We begin with a table of 15 films with (110) faces and their electron affinity, ionisation energy and minimum direct gap. The values come from calculations with r2SCAN, carried out in GPAW 26.7.0.

<table>
<tr><th>crystal</th><th>crystal structure</th><th>film</th><th>electron affinity (eV)</th><th>ionisation energy (eV)</th><th>minimum direct gap (eV)</th></tr>
<tr><td>Cs2Te3(110)</td><td>Cmc2_1</td><td>6.9 Å</td><td>2.73</td><td>4.106</td><td>1.4</td></tr>
<tr><td>SiGe(110)</td><td>zinc blende</td><td>21.8 Å, H-capped</td><td>3.55</td><td>4.534</td><td>1.0</td></tr>
<tr><td>Al3As2N(110)</td><td>–</td><td>12 Å, N at the surface</td><td>4.47</td><td>4.718</td><td>0.3</td></tr>
<tr><td>GeSnSe2(110)</td><td>Cmc2_1</td><td>12.5 Å</td><td>3.61</td><td>4.894</td><td>1.3</td></tr>
<tr><td>Ge(110)</td><td>Ia-3</td><td>4.9 Å, H-capped</td><td>3.28</td><td>5.007</td><td>1.8</td></tr>
<tr><td>MgTe2(110)</td><td>Pa-3</td><td>5.0 Å</td><td>3.93</td><td>5.224</td><td>1.4</td></tr>
<tr><td>SiC(110)</td><td>zinc blende</td><td>6.2 Å, H-capped</td><td>2.45</td><td>5.343</td><td>2.9</td></tr>
<tr><td>MgSnAs2(110)</td><td>I-42d</td><td>10.8 Å</td><td>4.32</td><td>5.408</td><td>1.2</td></tr>
<tr><td>AlAs(110)</td><td>–</td><td>12 Å, As at the surface</td><td>4.24</td><td>5.623</td><td>2.0</td></tr>
<tr><td>AlN(110)</td><td>zinc blende</td><td>18.6 Å</td><td>2.47</td><td>5.821</td><td>3.5</td></tr>
<tr><td>InAgSe2(110)</td><td>I-42d</td><td>4.3 Å</td><td>3.89</td><td>6.122</td><td>2.4</td></tr>
<tr><td>AlP(110)</td><td>zinc blende</td><td>3.9 Å</td><td>3.62</td><td>6.287</td><td>2.9</td></tr>
<tr><td>SnO2(110)</td><td>rutile</td><td>6.8 Å</td><td>6.37</td><td>8.085</td><td>1.7</td></tr>
<tr><td>Cs2SiF6(110)</td><td>Fm-3m</td><td>9.4 Å</td><td>0.79</td><td>8.198</td><td>7.4</td></tr>
<tr><td>Rb2SiF6(110)</td><td>Fm-3m</td><td>8.9 Å</td><td>0.89</td><td>8.496</td><td>7.6</td></tr>
</table>

Crystals with a larger minimum direct gap tend to have a higher ionisation energy as well. The tendency is not without exceptions. Compare SiC(110) with SnO2(110): the minimum direct gap of SiC(110), 2.9 eV, is larger than the 1.7 eV of SnO2(110), and yet the ionisation energy of SiC(110), 5.343 eV, is lower than that of SnO2(110), 8.085 eV.